Table of mean nearest-neighbour distance, formation energy and band gap for crystals that contain cadmium

Here we give the mean nearest-neighbour distance, formation energy and band gap of 19 crystals that contain cadmium. The values come from r2SCAN+rVV10 calculations in VASP.

```
crystal      structure  mean nearest-neighbour distance (Å)  formation energy (eV/atom)  band gap (eV)
K4CdAs2           R-3m                                2.981                      -0.529          0.948
Mg2ZnCdSeS3         Cm                                2.411                      -1.235          2.584
Mg3CdSeS3          R3m                                2.473                      -1.413          2.920
CdGeO2            P4mm                                2.067                      -1.009          0.729
CdSnSe2           P4mm                                2.747                      -0.292          0.000
CdS           wurtzite                                2.536                      -0.814          1.591
CdAuSn        P6_3/mmc                                2.878                       0.002          0.000
Cd4TeSeS2         P4mm                                2.679                      -0.584          0.000
Cd2TeSe         P4/mmm                                2.934                      -0.480          0.000
CdGeO2          P4/nmm                                2.166                      -0.944          1.567
CdGeSe2          P-6m2                                2.598                      -0.164          0.000
CdSnS2            P4mm                                2.626                      -0.388          0.000
CdSnS2             R3m                                2.538                      -0.446          0.733
MgZn2CdO4         P4mm                                2.026                      -1.459          0.000
K4CdP2            R-3m                                2.901                      -0.448          1.136
Cd3GeO4             Cm                                2.083                      -1.236          0.000
CdPbSe2           P4mm                                2.774                      -0.415          0.000
CdGeSe2           P4mm                                2.728                      -0.084          0.000
CdCl2            P-4m2                                2.487                      -1.281          3.344
```

Crystals with a higher formation energy mostly have a larger mean nearest-neighbour distance as well. There are exceptions. Among the departures from this tendency is CdGeSe2 (P-6m2). Its formation energy of -0.164 eV/atom exceeds the -0.529 eV/atom of K4CdAs2, whereas its mean nearest-neighbour distance (2.598 Å) is smaller than the 2.981 Å found for K4CdAs2. The mean nearest-neighbour distance is largest for K4CdAs2 (2.981 Å) and smallest for MgZn2CdO4 (2.026 Å).